For 8 crystals that contain aluminium the table gives net spin moment per atom, mean nearest-neighbour distance and formation energy. The numbers were calculated with HSE06, run in the unnamed code. Unlike the other columns, the mean atomic mass is fixed by the formula rather than calculated.

| crystal | structure | mean atomic mass (u) | net moment per atom (μB) | mean nearest-neighbour distance (Å) | formation energy (eV/atom) |
|---|---|---|---|---|---|
| Al2NiCu3O6 | C2/m | 33.27 | 0.083 | 1.844 | -1.79 |
| TiAl10W | P312 | 41.79 | 0.106 | 2.761 | -0.20 |
| Ti2Al5Ag | Amm2 | 42.31 | 0.158 | 2.753 | -0.31 |
| TiAl5 | R32 | 30.46 | 0.168 | 2.753 | -0.22 |
| Al2NiPt5 | I4/mmm | 136.01 | 0.225 | 2.703 | -0.86 |
| Ba2Al3FeO8 | P3 | 38.53 | 0.357 | 1.912 | -2.89 |
| MnAlCdAgO4 | I-4 | 45.77 | 0.625 | 1.934 | -1.71 |
| AlFeAu2O4 | R-3m | 67.60 | 0.625 | 2.002 | -1.48 |

Looking at mean nearest-neighbour distance, the range runs from 1.844 Å for Al2NiCu3O6 up to 2.761 Å for TiAl10W. On the whole, the crystals with a higher formation energy are also the ones with a larger mean nearest-neighbour distance. Take Al2NiCu3O6 and Ba2Al3FeO8: the formation energy is higher for Al2NiCu3O6 (-1.79 eV/atom against -2.89 eV/atom), but the mean nearest-neighbour distance is smaller (1.844 Å against 1.912 Å).